Table of gap between filled and empty levels, maximum atomic spin moment and change in volume per atom for nitrogen-doped crystals

We calculated the gap between filled and empty levels, maximum atomic spin moment and change in volume per atom of 13 nitrogen-doped crystals with PBE in VASP. The table collects the results.

| crystal | crystal structure | defect | gap between filled and empty levels (eV) | max. spin moment of an atom (μB) | change in volume (%) |
|---|---|---|---|---|---|
| Zn2Ni3O8 | P6_3mc | N-doped, cell of 26 atoms | 0.00 | 0.15 | 0.2 |
| TiSiC2 | P3m1 | N-doped, cell of 36 atoms | 0.00 | 0.11 | −0.5 |
| MgZnO2 | P3m1 | N-doped, cell of 32 atoms | 0.00 | 0.44 | 0.7 |
| MgZn2O3 | P6_3mc | N-doped, cell of 36 atoms | 0.00 | 0.44 | 0.6 |
| ZrP2O7 | Pa-3 | N-doped, cell of 40 atoms | 0.00 | 0.41 | 0.2 |
| WO3 | P4/nmm | N-doped, cell of 32 atoms | 0.00 | 0.37 | 0.3 |
| YAuO2 | P6_3/mmc | N-doped, −1.5% biaxial strain in the (0001) plane, cell of 32 atoms | 0.00 | 0.34 | 0.1 |
| SrCu2O2 | I4_1/amd | N-doped, cell of 30 atoms | 0.02 | 0.25 | 0.4 |
| MgZn3O4 | Pmm2 | N-doped, cell of 32 atoms | 0.08 | 0.41 | 0.3 |
| LaYTa2O8 | P2 | N-doped, cell of 24 atoms | 0.48 | 0.50 | 0.7 |
| ZrHfTi2O8 | Pm | N-doped, cell of 24 atoms | 0.55 | 0.52 | 0.9 |
| TiSiO4 | C2 | N-doped, cell of 36 atoms | 0.59 | 0.53 | 2.1 |
| Ta2O5 | Cmmm | N-doped, cell of 28 atoms | 0.63 | 0.51 | 0.1 |

The crystals with a larger maximum atomic spin moment mostly also have a larger gap between filled and empty levels. N-doped MgZnO2 runs against this tendency: its maximum atomic spin moment is larger than that of N-doped SrCu2O2 (0.44 μB vs. 0.25 μB), but its gap between filled and empty levels is smaller (0.00 eV vs. 0.02 eV). Likewise, N-doped MgZn2O3 has a larger maximum atomic spin moment than N-doped MgZn3O4 (0.44 μB vs. 0.41 μB) but a smaller gap between filled and empty levels (0.00 eV vs. 0.08 eV).